Calculated electron affinity, minimum direct gap and ionisation energy of films with (11-20) faces

The following entries cover 11 films with (11-20) faces. Their electron affinity, minimum direct gap and ionisation energy are calculated values, obtained with LAK in VASP. All structures used here had first been relaxed with PBE.

```
crystal          crystal structure             film  electron affinity (eV)  minimum direct gap (eV)  ionisation energy (eV)
Si(11-20)                      R-3  7.1 Å, H-capped                     3.2                     2.09                   5.120
Al2SbAs(11-20)                 R3m            6.3 Å                     4.8                     0.44                   5.260
NaBiTeSe(11-20)                R3m            8.7 Å                     3.4                     1.81                   5.053
SrSnSe2(11-20)                R-3m            8.8 Å                     2.3                     1.92                   4.186
AlInP2(11-20)                  R3m            6.1 Å                     4.7                     1.04                   5.732
LaLuO3(11-20)                 P3m1            3.8 Å                     1.6                     3.41                   4.864
BP(11-20)                 wurtzite           14.4 Å                     4.4                     1.70                   5.491
BiSb(11-20)                    R3m            9.0 Å                     4.2                     0.45                   4.413
In2PN(11-20)                  P3m1            5.8 Å                     4.6                     0.89                   5.427
Ga3SbAs2(11-20)               P3m1            8.4 Å                     3.8                     1.35                   5.032
B2SbAs(11-20)                 P3m1            3.6 Å                     4.2                     1.32                   5.392
```

The ionisation energy is highest for AlInP2(11-20) and lowest for SrSnSe2(11-20), the two values being 5.732 eV and 4.186 eV. On the whole, the ionisation energy is higher where the electron affinity is larger.

The tendency does not hold for BiSb(11-20) and Si(11-20). With an electron affinity of 4.2 eV, BiSb(11-20) exceeds Si(11-20) (3.2 eV), while its ionisation energy of 4.413 eV is lower than the 5.120 eV of Si(11-20). Al2SbAs(11-20) and BP(11-20) also depart from the tendency: Al2SbAs(11-20) has the larger electron affinity (4.8 eV against 4.4 eV), yet its ionisation energy of 5.260 eV is lower than the 5.491 eV of BP(11-20). Averaged over the 3 crystals that contain phosphorus, the ionisation energy is 5.550 eV. The remaining crystals average 4.915 eV.